The table below lists the outward shift of the neighbours, maximum shift of a host atom and defect formation energy of 13 bismuth vacancies, as calculated with SevenNet-l3i5 in SevenNet.

| crystal | crystal structure | defect | mean outward shift of neighbours (Å) | max. shift of a host atom (Å) | defect formation energy (eV) |
|---|---|---|---|---|---|
| Ga2InBi3 | P3m1 | Bi vacancy (next to 1 Ga and 3 In), cell of 23 atoms | -0.194 | 0.232 | 1.15 |
| CsBi2 | cubic Laves | Bi vacancy, cell of 23 atoms | 0.113 | 0.180 | -0.07 |
| KBiS2 | R-3m | Bi vacancy, cell of 27 atoms | 0.239 | 0.267 | 3.18 |
| BaMg2Bi2 | P-3m1 | Bi vacancy, +1.5% biaxial strain in the (0001) plane, cell of 29 atoms | 0.022 | 0.267 | 1.74 |
| GeBi2O5 | Cmc2_1 | Bi vacancy, cell of 31 atoms | 0.390 | 0.772 | 6.47 |
| Bi | R-3m | Bi vacancy, cell of 31 atoms | -0.217 | 0.248 | 0.88 |
| LuScBiSb | R3m | Bi vacancy, cell of 27 atoms | 0.239 | 0.266 | 2.36 |
| Bi2Sb2Te5Se | – | Bi vacancy (next to 1 Se and 5 Te), sheet, cell of 19 atoms | 0.024 | 1.859 | 1.48 |
| Ti4Bi2O11 | C2/m | Bi vacancy, cell of 33 atoms | 0.247 | 0.336 | 5.77 |
| TaBiSN2 | P-6m2 | Bi vacancy, cell of 29 atoms | 0.097 | 0.199 | 1.76 |
| Bi13O20 | I23 | Bi vacancy (4-fold site), cell of 32 atoms | 0.820 | 0.820 | 5.02 |
| Bi2SeO2 | I4/mmm | Bi vacancy, cell of 24 atoms | 0.172 | 0.178 | 3.64 |
| Mg2BiO4 | spinel | Bi vacancy, cell of 27 atoms | 0.199 | 0.201 | 6.55 |

- The outward shift of the neighbours ranges from -0.217 Å for the Bi vacancy in Bi to 0.820 Å for the Bi vacancy in Bi13O20.
- For most pairs of crystals in the table, the one with the larger outward shift of the neighbours also has the higher defect formation energy.
- One departure from this pattern concerns the Bi vacancy in CsBi2 and the Bi vacancy in BaMg2Bi2. The outward shift of the neighbours of the Bi vacancy in CsBi2 is larger (0.113 Å against 0.022 Å), while its defect formation energy is lower (-0.07 eV against 1.74 eV).
- The Bi vacancy in Bi13O20 and the Bi vacancy in Mg2BiO4 likewise depart from the tendency: the Bi vacancy in Bi13O20 has the larger outward shift of the neighbours (0.820 Å against 0.199 Å), but its defect formation energy of 5.02 eV is lower than that of the Bi vacancy in Mg2BiO4, which is 6.55 eV.
- Separating the 5 crystals that contain oxygen from the others gives mean outward shift of the neighbours values of 0.366 Å and 0.040 Å respectively.

Only neutral defects are treated, and the energies assume that atoms are exchanged with the pure elements.